This entry collects the band gap and mean nearest-neighbour distance of 10 crystals that contain chlorine. The values are results of LAK calculations performed with VASP.

| crystal | structure | band gap (eV) | mean nearest-neighbour distance (Å) |
|---|---|---|---|
| Li2ClF | P4/mmm | 7.4 | 2.28 |
| Li2BrCl | P4/mmm | 6.9 | 2.67 |
| BaCl2 | P-62m | 5.1 | 3.19 |
| K2ICl | P4/mmm | 4.7 | 3.36 |
| Cs2NaInCl6 | Fm-3m | 4.0 | 2.79 |
| CdCl2 | Pnnm | 3.5 | 2.65 |
| K2SnCl6 | Fm-3m | 3.1 | 2.68 |
| Cs2PdCl4 | P4/mmm | 2.0 | 2.70 |
| Rb2PdCl4 | P4/mmm | 1.8 | 2.64 |
| K2PdCl4 | P4/mmm | 1.6 | 2.60 |

No clear relation between the mean nearest-neighbour distance and the band gap can be discerned in this table. At the upper end of the range in mean nearest-neighbour distance stands K2ICl, with 3.36 Å. At the lower end stands Li2ClF, with 2.28 Å. The mean nearest-neighbour distance increases at every step of the series K2PdCl4 2.60 Å, Rb2PdCl4 2.64 Å, Cs2PdCl4 2.70 Å, in which a single element is replaced by the next one down its group.